Computed formation energy and band gap for crystals that contain sodium

For 9 crystals that contain sodium, we calculated the formation energy and band gap. The calculations used PBEsol and were carried out in GPAW 26.7.0. The calculations did not produce the mean atomic mass. It follows from the formula of each crystal.

\begin{tabular}{lrrr}
\hline
crystal & formation energy (eV/atom) & band gap (eV) & mean atomic mass (u) \\
\hline
Na2Ag3Cl5 (C2/m) & -0.99 & 1.57 & 55 \\
NaCuO (P4/mmm) & -0.86 & 0.39 & 34 \\
NaLiSe2 (P3m1) & -0.82 & 0.28 & 47 \\
Na4Sb3Br3 (Cm) & -0.80 & 0.00 & 70 \\
NaYPd10 (P6/mmm) & -0.22 & 0.00 & 98 \\
NaBi3 (Cu3Au type) & -0.14 & 0.00 & 162 \\
Na5InGe2 (P2\_1/m) & -0.09 & 0.00 & 47 \\
Na2Mg2SeC (Pmm2) & -0.02 & 0.00 & 31 \\
Na6ZnCd2 (C2/m) & 0.02 & 0.00 & 48 \\
\hline
\end{tabular}

At the top of the formation energy scale sits Na6ZnCd2, with 0.02 eV/atom. At the bottom sits Na2Ag3Cl5, with -0.99 eV/atom. Crystals with a higher formation energy tend to have a smaller band gap.